For 11 crystals of space group Fm-3m I calculated the maximum zone-centre phonon frequency without LO shift, minimum optical phonon frequency and mean nearest-neighbour distance with PET-OMat-S, using UPET. The results are in the table below.

| crystal | max. phonon at Γ, no LO shift (cm⁻¹) | min. optical phonon at Γ (cm⁻¹) | mean nearest-neighbour distance (Å) |
|---|---|---|---|
| AlNi3 | 322.08 | 185.75 | 2.4484 |
| Ti3Sn | 242.98 | 158.51 | 2.8613 |
| Ba2FeMoO6 | 703.00 | 111.58 | 2.1601 |
| Cs2TlNiF6 | 361.80 | 65.87 | 2.3166 |
| HfTaF6 | 533.85 | 63.65 | 2.0408 |
| Au7Pt | 148.03 | 51.99 | 2.9186 |
| InPb3 | 63.72 | 43.99 | 3.4273 |
| K2CuPbBr6 | 164.69 | -37.43 | 2.8870 |
| Li2LuInI6 | 126.49 | -143.58 | 3.2895 |
| La2TiBiO6 | 741.59 | -232.50 | 2.1888 |
| Cs2MnTlF6 | 412.27 | -457.26 | 2.3199 |

I see a general tendency for a higher maximum zone-centre phonon frequency without LO shift to go with a smaller mean nearest-neighbour distance. One case against the trend: for La2TiBiO6 the maximum zone-centre phonon frequency without LO shift is 741.59 cm⁻¹ and the mean nearest-neighbour distance is 2.1888 Å, for HfTaF6 the maximum zone-centre phonon frequency without LO shift is 533.85 cm⁻¹ and the mean nearest-neighbour distance is 2.0408 Å. The higher maximum zone-centre phonon frequency without LO shift here comes with the larger mean nearest-neighbour distance.

A word on reading the table: negative values are imaginary frequencies, and a structure that has one is not stable in this form.